This table contains calculated values of minimum direct gap, electron affinity and ionisation energy for 15 films that contain tellurium. All calculations were done in VASP 6.6.1 using r2SCAN. Before the calculations, the structures were relaxed using PBE.

```
crystal            crystal structure    film  minimum direct gap (eV)  electron affinity (eV)  ionisation energy (eV)
Pb3TeSe2(010)                   C2/m  20.2 Å                      0.7                   4.180                     4.8
Bi2TeO2(101)                  I4/mmm   3.8 Å                      1.6                   3.686                     4.8
Pb2TeSe(11-20)                  R-3m   9.0 Å                      1.3                   3.674                     5.0
GeTe(11-20)                      R3m  10.6 Å                      0.8                   4.210                     5.0
RuTeSe(100)                   Pmn2_1   9.8 Å                      0.3                   4.839                     5.0
Sb4Te5Se(010)                   C2/m   8.5 Å                      1.1                   4.076                     5.1
Ge2SnTeSe2(11-20)               P3m1   4.2 Å                      1.4                   3.902                     5.1
AgInTe2(100)                 P-42_1m   3.7 Å                      1.0                   4.458                     5.2
Pd2TeSe3(100)                   P2_1   6.1 Å                      1.1                   4.375                     5.3
Cd3Hg2Te4Se(100)               I-4m2   9.3 Å                      1.2                   4.230                     5.4
BeTe(11-20)                 wurtzite  16.0 Å                      2.6                   2.889                     5.5
CdTe(110)                zinc blende  11.7 Å                      1.7                   3.865                     5.5
GaInTe2(11-20)                  R-3m   4.3 Å                      0.8                   4.721                     5.5
Cd2TeSe(11-20)                  P3m1   6.8 Å                      2.0                   3.846                     5.9
Cs2TeCl6(111)                  Fm-3m  18.7 Å                      3.1                   3.273                     6.3
```

Of all crystals in the table, Cs2TeCl6(111) has the largest minimum direct gap, at 3.1 eV. RuTeSe(100) has the smallest, at 0.3 eV. For most crystals in the table, a larger electron affinity corresponds to a smaller minimum direct gap. This does not hold for AgInTe2(100) and Pb3TeSe2(010): AgInTe2(100) has the larger electron affinity of the two, 4.458 eV compared with 4.180 eV, while its minimum direct gap of 1.0 eV is larger than the 0.7 eV of Pb3TeSe2(010).